Calculations with PBEsol in VASP 6.6.1 give the maximum gap near the Fermi level and substitution energy of the 9 point defects in crystals that contain gallium listed below.

```
crystal,crystal structure,defect,max. gap near the Fermi level (eV),substitution energy (eV)
Al2Ga2SbAs3,Pmm2,"Se-doped, cell of 32 atoms",0.6,-0.3
Al4Ga4As5P3,Pm,"Ge-doped, cell of 32 atoms",0.7,1.6
AlGa2As3,Imm2,"Si-doped, cell of 30 atoms",0.8,1.4
Ga6AsP5,P3m1,"Se-doped, cell of 36 atoms",0.9,0.7
GaInS2,Pmn2_1,"P-doped, cell of 32 atoms",1.0,1.9
ScGa2InO6,P-3m1,"Pb-doped, cell of 30 atoms",1.0,3.8
YZnGaO4,R3m,"Ag-doped, cell of 28 atoms",1.0,3.4
ZnAlGaS4,I-4,"B-doped, cell of 35 atoms",2.8,3.2
AlGaO3,R3,"Si-doped, cell of 40 atoms",3.6,3.1
```

The maximum gap near the Fermi level ranges from 0.6 eV for Se-doped Al2Ga2SbAs3 to 3.6 eV for Si-doped AlGaO3. The substitution energy and the maximum gap near the Fermi level tend to rise together: a higher substitution energy usually comes with a larger maximum gap near the Fermi level.

Compare Pb-doped ScGa2InO6 with Si-doped AlGaO3: a higher substitution energy for Pb-doped ScGa2InO6 (3.8 eV against 3.1 eV) comes with a smaller maximum gap near the Fermi level (1.0 eV against 3.6 eV). Ge-doped Al4Ga4As5P3 and Se-doped Ga6AsP5 also break the trend. The substitution energy of Ge-doped Al4Ga4As5P3 is higher (1.6 eV vs. 0.7 eV), but its maximum gap near the Fermi level is smaller (0.7 eV vs. 0.9 eV).

The energies below are for neutral defects, measured against the pure elements as the source and sink of atoms.